# Table of crystals that contain sulfur with volume per atom, band gap and density of states near the Fermi level

For 8 crystals that contain sulfur I ran r2SCAN calculations in the unnamed code. The table gives the resulting volume per atom, band gap and density of states near the Fermi level.

```
crystal,structure,volume per atom (Å³),band gap (eV),DOS within 0.2 eV of the Fermi level (states/eV per atom)
Ru2AsS,Pmm2,15.24,0.0,0.486
Cu3AsS4,P-43m,18.20,0.0,0.277
TiS,NiAs type,14.83,0.0,0.630
Pt4GeS5,R-3m,16.20,0.0,0.429
Ti2Ni3S2,R-3m,13.43,0.0,0.805
Zr2S,CdI2 type,20.33,0.0,0.357
CaPdS2O,Cmcm,17.50,0.0,0.432
Zr2S,P6_3/mmc,20.44,0.0,0.386
```

Of all entries, Zr2S (P6_3/mmc) has the largest volume per atom (20.44 Å³) and Ti2Ni3S2 the smallest (13.43 Å³). Crystals with a larger volume per atom mostly have a lower density of states near the Fermi level. Compare Zr2S (P6_3/mmc) and Cu3AsS4. The volume per atom of Zr2S (P6_3/mmc) is larger (20.44 Å³ against 18.20 Å³), but its density of states near the Fermi level, 0.386 states/eV per atom, is higher than that of Cu3AsS4, 0.277 states/eV per atom.